UPET 0.3.1 calculations with PET-OMat-S provided the elastic constant C13, Poisson's ratio and mean nearest-neighbour distance of the 7 crystals that contain palladium in the table. The mean atomic mass is determined by the formula and requires no calculation.

```
crystal	structure	C13 (GPa)	mean atomic mass (u)	Poisson's ratio	mean nearest-neighbour distance (Å)
Fe3Pd	P-6m2	67.87	68.49	0.21	2.4374
NiPd2IrSi2	P3m1	139.63	86.65	0.37	2.4028
FePdRh2	P4mm	131.30	92.02	0.28	2.6624
YNbPd	I4mm	85.20	96.08	0.33	2.8901
Ni2PdPt	P4mm	172.80	104.72	0.34	2.5321
MnFe2PdPt2	P4/mmm	136.74	110.53	0.31	2.6910
Lu2Pd2Sn	P4/mbm	70.60	136.30	0.32	2.8520
```

The highest and lowest values of the elastic constant C13 are those of Ni2PdPt (172.80 GPa) and Fe3Pd (67.87 GPa). Crystals with a higher Poisson's ratio generally have a higher elastic constant C13 as well. YNbPd and MnFe2PdPt2 are one exception. YNbPd has the higher Poisson's ratio of the two, 0.33 compared with 0.31, while its elastic constant C13, 85.20 GPa, is lower than that of MnFe2PdPt2, 136.74 GPa.